**A survey of band gap and electron affinity in films that contain aluminium**

The table below lists the calculated band gap and electron affinity of 7 films that contain aluminium, obtained with PBE+rVV10L in VASP. Before these calculations, all structures were relaxed with PBEsol.

\begin{tabular}{lrrrr}
\hline
crystal & crystal structure & film & band gap (eV) & electron affinity (eV) \\
\hline
AlGa2As3(010) & Imm2 & 6.0 Å & 0.21 & 4.998 \\
Sc5Al5In10Sb4N16(010) & – & 8 Å, Sb at the surface & 0.91 & 4.424 \\
InAlN2(110) & I-42d & 10.0 Å & 0.99 & 4.364 \\
AlGa2SbAs2(100) & Imm2 & 8.3 Å & 0.69 & 4.080 \\
AlGaInAs3(100) & Imm2 & 8.2 Å & 0.93 & 4.065 \\
Al2O3(001) & C2/m & 21.9 Å & 2.86 & 3.734 \\
ScAlIn2N4(010) & – & 8 Å, N at the surface & 1.17 & 3.732 \\
\hline
\end{tabular}

Broadly, crystals with a larger electron affinity tend to have a smaller band gap. Sc5Al5In10Sb4N16(010) does not fit this tendency: its electron affinity is larger than that of AlGa2SbAs2(100) (4.424 eV against 4.080 eV), yet its band gap is larger (0.91 eV against 0.69 eV).